### Computed elastic constant C11, shear modulus, density and formation energy for crystals of space group R-3m that contain platinum

Listed below are the elastic constant C11, shear modulus, density and formation energy of 6 crystals of space group R-3m that contain platinum. All values are calculated, with PBEsol as the method and VASP 6.6.1 as the program.

```
crystal   C11 (GPa)  shear modulus (GPa)  density (g/cm³)  formation energy (eV/atom)
K4PdPt        23.56                 6.94            3.499                      0.1764
Mg2Pt3O8     250.66                43.06            8.308                     -1.2912
Ti3Co4Pt     344.60                67.22            9.622                     -0.4898
LiPt2S3      114.97                14.62            7.344                     -0.6163
Ta2Al3Pt     336.59               122.51           11.534                     -0.5971
PtSn3S8       77.95                28.41            4.961                     -0.4461
```

Crystals with a higher shear modulus tend to have a higher density as well, although the relation is not strict. This does not hold for PtSn3S8 and LiPt2S3. The shear modulus is 28.41 GPa for PtSn3S8 and 14.62 GPa for LiPt2S3, while the density is 4.961 g/cm³ and 7.344 g/cm³, so the density of PtSn3S8 is lower. Among all entries, the shear modulus is highest for Ta2Al3Pt, with 122.51 GPa, and lowest for K4PdPt, with 6.94 GPa.